## Point defects in crystals that contain gallium and their defect formation energy, outward shift of the neighbours and maximum shift of a host atom

The table lists the defect formation energy, outward shift of the neighbours and maximum shift of a host atom of 9 point defects in crystals that contain gallium. All values were calculated with MACE-MPA-0+D3(BJ) in MACE.

| crystal | crystal structure | defect | defect formation energy (eV) | mean outward shift of neighbours (Å) | max. shift of a host atom (Å) |
|---|---|---|---|---|---|
| Al2GaAs2P | Cm | P-on-Ga antisite, cell of 36 atoms | 1.732 | −0.078 | 0.10 |
| AlGa2As3 | P3m1 | Al-on-As antisite (next to 4 Ga), cell of 24 atoms | 1.789 | 0.016 | 0.04 |
| GaAlP2 | P3m1 | P vacancy (site 6 of 6), cell of 35 atoms | 2.862 | −0.374 | 0.42 |
| AlGaInN3 | Imm2 | In vacancy, cell of 29 atoms | 5.563 | 0.032 | 0.18 |
| Ga2TeSe | P-6m2 | Se vacancy, cell of 31 atoms | 3.005 | −0.070 | 0.08 |
| GaIn3N4 | P3m1 | N vacancy (site 4 of 4), cell of 31 atoms | 1.203 | −0.133 | 0.15 |
| Ga3InTeSe3 | P3m1 | Se vacancy (site 2 of 3), −2.4% biaxial strain in the (0001) plane, cell of 31 atoms | 1.706 | −0.337 | 0.36 |
| Ga2In3As5 | R3m | Ga vacancy (site 1 of 2), cell of 39 atoms | 2.140 | −0.288 | 0.52 |
| GaInS2 | P-6m2 | Ga-on-In antisite, cell of 32 atoms | −0.225 | −0.140 | 0.15 |

The largest value of the outward shift of the neighbours is 0.032 Å, for the In vacancy in AlGaInN3. The smallest is −0.374 Å, for the P vacancy in GaAlP2. The outward shift of the neighbours and the maximum shift of a host atom tend to move in opposite directions. A larger outward shift of the neighbours mostly goes with a smaller maximum shift of a host atom. One exception is the In vacancy in AlGaInN3. It has a larger outward shift of the neighbours than the P-on-Ga antisite in Al2GaAs2P (0.032 Å against −0.078 Å), but a larger maximum shift of a host atom (0.18 Å against 0.10 Å).

Defect energies here are for neutral defects. Atoms come from or go to the pure elements.